We calculate the volume per atom, elastic constant C33 and elastic constant C12 of 16 crystals that contain sulfur with PBE, using the unnamed plane-wave code, and collect the results in the table below.

\begin{tabular}{lrrrr}
\hline
crystal & structure & volume per atom (Å³) & C33 (GPa) & C12 (GPa) \\
\hline
Sc4S3O3 & R32 & 16.105 & 167 & 100 \\
ZnBe3Te2S2 & R3m & 19.985 & 140 & 39 \\
GaInS3 & P6\_3/mmc & 21.828 & 127 & 72 \\
Sn2SeS & P4/mmm & 26.494 & 125 & 50 \\
Cd2SeS & P4/mmm & 22.198 & 110 & 49 \\
ZnCdSeS & P3m1 & 24.722 & 105 & 39 \\
Al4As2S3 & P-6m2 & 20.132 & 95 & 56 \\
NbSn3S8 & R-3m & 24.203 & 87 & 23 \\
Cd2SeS & P3m1 & 27.848 & 80 & 40 \\
Sn4Se3S5 & R3m & 25.855 & 72 & 21 \\
Cd2TeS & P3m1 & 30.919 & 72 & 34 \\
Hg3TeS2 & I-4m2 & 29.988 & 52 & 25 \\
Ag3SI & R3 & 24.084 & 50 & 39 \\
Sc2HgS4 & P-42m & 27.068 & 31 & 27 \\
Li6WSiS8 & P-42m & 27.341 & 20 & 3 \\
ZnSnSeS & P3m1 & 29.306 & 10 & 28 \\
\hline
\end{tabular}

The highest elastic constant C33 belongs to Sc4S3O3, with 167 GPa. At the other end, the elastic constant C33 of ZnSnSeS is lowest, with 10 GPa. The elastic constant C33 mostly increases along with the elastic constant C12: a higher elastic constant C12 usually comes with a higher elastic constant C33. The tendency does not hold for Al4As2S3 and ZnBe3Te2S2. With an elastic constant C12 of 56 GPa, Al4As2S3 exceeds ZnBe3Te2S2 (39 GPa) in this respect, but its elastic constant C33 of 95 GPa is lower than that of ZnBe3Te2S2, which is 140 GPa. Another exception involves Ag3SI and NbSn3S8. The elastic constant C12 of Ag3SI is higher, at 39 GPa compared with 23 GPa, but its elastic constant C33 of 50 GPa is lower than the 87 GPa of NbSn3S8.